Table of calculated maximum shift of a host atom and maximum atomic spin moment: point defects in crystals that contain titanium

Calculations with r2SCAN in the unnamed code were carried out for 12 point defects in crystals that contain titanium. The resulting maximum shift of a host atom and maximum atomic spin moment are summarized in the table.

```
crystal	crystal structure	defect	max. shift of a host atom (Å)	max. spin moment of an atom (μB)
BaTiAg2S4	I222	Ti-on-Ag antisite, cell of 32 atoms	1.04	1.2
TiO2	P4_2/mnm	Ti vacancy, cell of 47 atoms	0.44	1.0
TiCoSb	half-Heusler	F interstitial, cell of 25 atoms	0.93	0.9
HfTiO4	Pmc2_1	Hf vacancy, cell of 23 atoms	2.90	0.8
Ti2NbVO8	Cmm2	O interstitial, cell of 25 atoms	0.44	0.7
Sr2ZrTiO6	I4/m	Zr vacancy, cell of 39 atoms	0.55	0.6
ZrTi3O8	P2	Ti interstitial, cell of 25 atoms	0.22	0.6
Ti3Ga	P6_3/mmc	Ga vacancy, cell of 23 atoms	0.05	0.5
SrTiO3	I4/mcm	Sr-on-Ti antisite, cell of 40 atoms	0.79	0.5
Ba2TiSnO6	Amm2	Sn vacancy, cell of 39 atoms	0.25	0.4
TiS3	–	S vacancy (4-fold site), sheet, cell of 31 atoms	0.16	0.3
TiPBr	–	P-on-Ti antisite, sheet, cell of 36 atoms	0.13	0.1
```

The largest maximum atomic spin moment in the table is found for the Ti-on-Ag antisite in BaTiAg2S4 (1.2 μB), and the smallest maximum atomic spin moment for the P-on-Ti antisite in TiPBr (0.1 μB). Crystals with a larger maximum shift of a host atom tend to have a larger maximum atomic spin moment as well. The tendency does not hold for the Sr-on-Ti antisite in SrTiO3 and the Ti vacancy in TiO2. With a maximum shift of a host atom of 0.79 Å, the Sr-on-Ti antisite in SrTiO3 exceeds the Ti vacancy in TiO2 (0.44 Å), but its maximum atomic spin moment, 0.5 μB, is smaller than that of the Ti vacancy in TiO2, 1.0 μB.